## Calculated Poisson's ratio, elastic constant C44, density and Young's modulus for crystals of two elements

The table lists the Poisson's ratio, elastic constant C44, density and Young's modulus of 12 crystals of two elements, calculated with EAM in LAMMPS 22 Jul 2025.

```
crystal   structure  Poisson's ratio  C44 (GPa)  density (g/cm³)  Young's modulus (GPa)
Cu2Pb        I4/mmm            0.378         27            10.37                   61.9
NiAg           R-3m            0.367         33             9.50                  101.2
Co3Pd         P-6m2            0.355         53             9.63                  154.2
FeNi2     CdI2 type            0.320         55             8.63                  167.4
Ag3Pt    Cu3Au type            0.358         64            13.52                  120.1
Ti4W5         P-3m1            0.303         88            12.36                  262.6
Ta2Mo3         R-3m            0.314         94            13.08                  257.7
TiMo3          R-3m            0.295         99             8.71                  262.5
FeCo4        I4/mmm            0.354        100             8.62                  142.7
AgMo7         Im-3m            0.286        106            10.15                  278.3
FeMo7         Im-3m            0.287        113             9.94                  298.9
W4Mo3        I4/mmm            0.293        136            15.27                  362.6
```

The Poisson's ratio ranges from 0.286 for AgMo7 to 0.378 for Cu2Pb. A higher Young's modulus tends to go with a lower Poisson's ratio. Compare W4Mo3 with AgMo7: W4Mo3 has the higher Young's modulus (362.6 GPa versus 278.3 GPa) but the higher Poisson's ratio (0.293 versus 0.286). Averaged over the 5 crystals that contain molybdenum, the Poisson's ratio is 0.295. The remaining crystals average 0.348.